### Computed density of states near the Fermi level and density for crystals that contain platinum

Take 13 crystals that contain platinum. Their density of states near the Fermi level and density, as listed below, were obtained from r2SCAN calculations in the unnamed code.

\begin{tabular}{lrrr}
\hline
crystal & structure & DOS within 0.2 eV of the Fermi level (states/eV per atom) & density (g/cm³) \\
\hline
Pt9Mo & P-6m2 & 1.32 & 20.00 \\
LaPt5 & P6/mmm & 0.69 & 16.52 \\
Al2Pt & I4/mcm & 0.35 & 8.59 \\
AlPt & R-3m & 0.25 & 12.46 \\
YPt2Ge2 & P4/nmm & 0.49 & 11.24 \\
PtPb2 & I4/mcm & 0.49 & 14.17 \\
AlCu2Pt & Heusler & 0.30 & 11.08 \\
TaPt5 & C2/m & 0.62 & 20.62 \\
Au3Pt2 & R-3m & 0.43 & 19.73 \\
ThPt & Cmcm & 0.61 & 14.38 \\
LiPt7 & Fm-3m & 1.06 & 19.23 \\
Pd5PtSi3 & Amm2 & 0.20 & 10.53 \\
VPtRu3Si5 & P4mm & 0.34 & 8.97 \\
\hline
\end{tabular}

In the table, TaPt5 has the highest density. That value is 20.62 g/cm³. At the other end sits Al2Pt, with 8.59 g/cm³. Now compare the density with the density of states near the Fermi level. Crystals whose density is higher mostly have a higher density of states near the Fermi level too. This is a tendency, not a strict rule. Not every pair follows this. For AlPt, the density is 12.46 g/cm³, above the 8.59 g/cm³ of Al2Pt. But the density of states near the Fermi level of AlPt is 0.25 states/eV per atom, which is lower than the 0.35 states/eV per atom of Al2Pt. 3 of the crystals contain aluminium. Their average density comes to 10.71 g/cm³. The other crystals average 15.54 g/cm³. Take Pt9Mo and Au3Pt2. The density barely differs, 20.00 g/cm³ versus 19.73 g/cm³. The density of states near the Fermi level does differ, 1.32 states/eV per atom versus 0.43 states/eV per atom.